## Mean nearest-neighbour distance, density of states near the Fermi level and band gap for films with (11-20) faces that contain sulfur

The mean nearest-neighbour distance, density of states near the Fermi level and band gap given here for 12 films with (11-20) faces that contain sulfur come from PBEsol calculations in Quantum ESPRESSO 7.5.

```
crystal         crystal structure    film  mean nearest-neighbour distance (Å)  DOS within 0.2 eV of the Fermi level (states/eV per atom)  band gap (eV)
TiS(11-20)                WC type   9.7 Å                                2.413                                                        0.9            0.0
PdS(11-20)              NiAs type   9.0 Å                                2.416                                                        0.6            0.0
InAgSeS(11-20)                R3m   5.8 Å                                2.607                                                        0.5            0.0
GaCuSO(11-20)                P3m1   5.2 Å                                2.013                                                        0.2            0.0
S(11-20)                    Pm-3m  16.0 Å                                2.449                                                        0.5            0.0
Zr2CS(11-20)             P6_3/mmc   6.8 Å                                2.305                                                        0.5            0.0
ZnCoSO(11-20)                P3m1   5.2 Å                                1.973                                                        0.5            0.0
PtTeS(11-20)                 P3m1   7.7 Å                                2.431                                                        0.7            0.0
LiNiSeS(11-20)               P3m1   5.2 Å                                2.276                                                        0.7            0.0
Nb2CS(11-20)             P6_3/mmc   6.5 Å                                2.224                                                        0.8            0.0
TaInS2(11-20)               P-6m2   6.6 Å                                2.498                                                        0.3            0.0
NiS(11-20)                    R3m   4.7 Å                                2.187                                                        0.7            0.0
```

No clear link between density of states near the Fermi level and mean nearest-neighbour distance appears here.